## Calculated values of formation energies across crystals of space group R-3m

For 15 crystals of space group R-3m, we calculated the formation energies with PBEsol, using VASP, and the results are collected in the table below. No calculation is needed for the mean atomic mass, which follows from the formula of each crystal.

```
crystal,mean atomic mass (u),formation energy (eV/atom)
Zr3Al4C6,35,-0.49
B6Bi,39,0.18
CoNi2RuSi8,42,-0.48
CsMgCl3,53,-2.02
Li3AgBr4,56,-1.34
Ga6O,62,-0.32
Sr3Bi2O8,62,-1.80
TaNb4N5,62,-1.19
SrHfN2,74,-1.55
Mo4Se3,89,0.05
SrPbS2,90,-1.36
MgCd3,90,-0.03
Ta2GeC,112,-0.44
TaMo3,117,-0.10
ZnAu,131,-0.14
```

The data give no clear sign that the formation energy depends on the mean atomic mass in this set. The values of the formation energy span from -2.02 eV/atom, found for CsMgCl3, to 0.18 eV/atom, found for B6Bi.